Calculated band gaps of crystals that contain lead

We calculated the band gaps of 6 crystals that contain lead with r2SCAN+rVV10, using the unnamed plane-wave code, and collected the results in the table. The structures themselves were relaxed with PBE+D3(BJ), not with the method used for the values. The mean atomic mass is not a calculated result. It follows directly from the formula.

| crystal | mean atomic mass (u) | band gap (eV) |
|---|---|---|
| HfSnPbC (Pmm2) | 129 | 0.00 |
| VSnPbC (Pmm2) | 97 | 0.00 |
| Sn2PbO3 (P2_1/m) | 82 | 0.20 |
| Zn3Pb5O8 (P4mm) | 85 | 0.78 |
| MnPbI4 (R-3m) | 128 | 2.12 |
| TiSnPbC (Pmm2) | 96 | 0.00 |

HfSnPbC and MnPbI4 have nearly the same mean atomic mass (129 u and 128 u), but their band gap differs clearly: 0.00 eV against 2.12 eV. The band gap does not follow the mean atomic mass in any clear way here. Mean band gap: 0.00 eV for the 3 crystals that contain carbon, 1.03 eV for all others.